The table lists the band gap, volume per atom and density of 9 crystals of three elements, calculated with PBE+D3(BJ) in the unnamed plane-wave code.

```
crystal,structure,band gap (eV),volume per atom (Å³),density (g/cm³)
LiHO,R3m,4.952,7.47,1.8
ZrPtS4,P-1,0.922,20.41,5.6
InCuI4,P2/m,0.000,32.37,5.9
ScInTe3,Cm,0.000,29.82,6.0
Au2SO4,Fddd,1.020,16.69,7.0
InBiTe3,C2/m,0.000,32.06,7.3
W2Se3S,P3m1,0.890,19.50,9.0
PtTeS,P2/m,0.000,21.19,9.3
W2Te3Se,P3m1,0.628,23.09,9.9
```

The mean band gap is 0.000 eV among the 3 crystals that contain indium and 1.402 eV among the others. A larger volume per atom mostly goes with a smaller band gap in this table. Compare ZrPtS4 and W2Se3S: volume per atom 20.41 Å³ against 19.50 Å³, band gap 0.922 eV against 0.890 eV. Despite the larger volume per atom, ZrPtS4 has the larger band gap.